Estimated Vickers hardness, density and Poisson's ratio of crystals of three elements

Let me start with what is in the table: 11 crystals of three elements and their estimated Vickers hardness, density and Poisson's ratio, each value from an unnamed-code calculation with PBEsol.

\begin{tabular}{lrrrr}
\hline
crystal & structure & estimated Vickers hardness (GPa) & density (g/cm³) & Poisson's ratio \\
\hline
In6As5N & P31m & 4.1 & 5.8 & 0.31 \\
In2AsP & I-42d & 4.4 & 5.2 & 0.29 \\
Si2GeSn & Fmm2 & 4.8 & 4.1 & 0.29 \\
Ga2In5P7 & R3m & 5.4 & 4.6 & 0.28 \\
GaInAs2 & R3m & 4.9 & 5.5 & 0.27 \\
Ga2InSb3 & Imm2 & 4.0 & 5.6 & 0.27 \\
Ga3In2As5 & C2 & 5.1 & 5.5 & 0.26 \\
Si5GeSn2 & Cmm2 & 6.7 & 4.0 & 0.25 \\
GaBP2 & P3m1 & 11.1 & 3.8 & 0.23 \\
Si5Ge6Sn & C2 & 7.8 & 4.3 & 0.22 \\
B3P2N & Cmc2\_1 & 29.9 & 3.2 & 0.15 \\
\hline
\end{tabular}

If we look down the Poisson's ratio column, In6As5N has the highest Poisson's ratio, 0.31, while B3P2N has the lowest Poisson's ratio, 0.15. As a rough rule in this table, a higher Poisson's ratio goes along with a lower estimated Vickers hardness, with some exceptions.

Take Si2GeSn and Ga2InSb3, though. The Poisson's ratio of Si2GeSn is higher, 0.29 to 0.27, but its estimated Vickers hardness, at 4.8 GPa, is higher than the 4.0 GPa of Ga2InSb3. The 6 crystals that contain indium have a mean Poisson's ratio of 0.28, and the rest a mean of 0.23.